### Formation energy and mean nearest-neighbour distance for a set of crystals that contain vanadium

Each row gives one of 8 crystals that contain vanadium. The columns hold the formation energy and mean nearest-neighbour distance, as calculated with PW91 in GPAW.

```
crystal,structure,formation energy (eV/atom),mean nearest-neighbour distance (Å)
VSi3,Pm-3n,0.099,2.462
TaVC2,P4/mmm,-0.532,2.170
VAl3,I4/mmm,-0.290,2.667
VPb3,Pm-3n,0.456,3.101
VGe3,Pm-3n,0.220,2.629
Zr3VC4,Pm-3m,-0.707,2.295
VCr3Si4,R3,-0.282,2.333
TiVC2,P4/mmm,-0.680,2.117
```

Sorting by formation energy roughly sorts by mean nearest-neighbour distance in the same direction. The match is not exact. VSi3 has a higher formation energy than VAl3, at 0.099 eV/atom against −0.290 eV/atom. Yet its mean nearest-neighbour distance is smaller, at 2.462 Å against 2.667 Å. The formation energy is highest for VPb3, with 0.456 eV/atom. It is lowest for Zr3VC4, with −0.707 eV/atom.